8 crystals of four elements. Columns: band gap and effective hole mass. Values calculated with PBEsol, run in VASP. Note on mean atomic mass: derived from the formula only. Band gaps calculated with PBEsol are usually smaller than measured ones.

<table>
<tr><th>crystal</th><th>band gap (eV)</th><th>mean atomic mass (u)</th><th>hole mass (mₑ)</th></tr>
<tr><td>Cd2Pb2TeS3 (R3m)</td><td>0.7</td><td>107.88</td><td>0.332</td></tr>
<tr><td>MnAl4HgSe8 (F-43m)</td><td>0.6</td><td>71.09</td><td>0.461</td></tr>
<tr><td>ZrSiPb2O6 (P4mm)</td><td>2.0</td><td>62.97</td><td>0.562</td></tr>
<tr><td>HfSiSn2O8 (R3m)</td><td>2.8</td><td>47.67</td><td>3.163</td></tr>
<tr><td>Sr2TiGeO6 (P-3m1)</td><td>2.4</td><td>39.17</td><td>1.734</td></tr>
<tr><td>SiGeP2O (P2_1)</td><td>1.0</td><td>35.73</td><td>0.648</td></tr>
<tr><td>MgHfB2O6 (R-3)</td><td>4.9</td><td>32.04</td><td>2.086</td></tr>
<tr><td>Li2NbVO6 (P4/m)</td><td>0.7</td><td>25.37</td><td>1.780</td></tr>
</table>

Crystals with a larger effective hole mass mostly have a larger band gap as well. Li2NbVO6 and ZrSiPb2O6 go against the trend. Effective hole mass: 1.780 mₑ and 0.562 mₑ. Band gap: 0.7 eV and 2.0 eV, so the band gap of Li2NbVO6 is smaller.